This table gives the transverse speed of sound and lattice parameter c of 8 crystals of space group I-42d that contain tellurium. The figures were calculated, using PET-OMat-S within UPET 0.3.1.

| crystal | transverse speed of sound (km/s) | c (Å) |
|---|---|---|
| Tl2GeTe | 1.422 | 13.4977 |
| MgHgTe2 | 1.482 | 13.2499 |
| LiInTe2 | 1.388 | 12.7424 |
| Ga2SnTe | 1.936 | 12.7406 |
| GaAgTe2 | 1.669 | 12.2924 |
| AlAgTe2 | 1.774 | 12.2214 |
| LiGaTe2 | 1.790 | 12.0125 |
| LiAlTe2 | 1.848 | 11.9772 |

The largest lattice parameter c in the table belongs to Tl2GeTe, at 13.4977 Å, and the smallest to LiAlTe2, at 11.9772 Å. The transverse speed of sound and the lattice parameter c tend to move in opposite directions: a higher transverse speed of sound mostly goes with a smaller lattice parameter c. Compare Ga2SnTe with AlAgTe2. The transverse speed of sound is 1.936 km/s for Ga2SnTe and 1.774 km/s for AlAgTe2, so Ga2SnTe has the higher transverse speed of sound, but its lattice parameter c is larger: 12.7406 Å against 12.2214 Å. Consider LiAlTe2 11.9772 Å, LiGaTe2 12.0125 Å, LiInTe2 12.7424 Å. Here a single element moves down its group, and with each step the lattice parameter c becomes larger. Of the crystals in the table, 3 contain lithium. Their lattice parameter c averages 12.2440 Å, against 12.8004 Å for the others.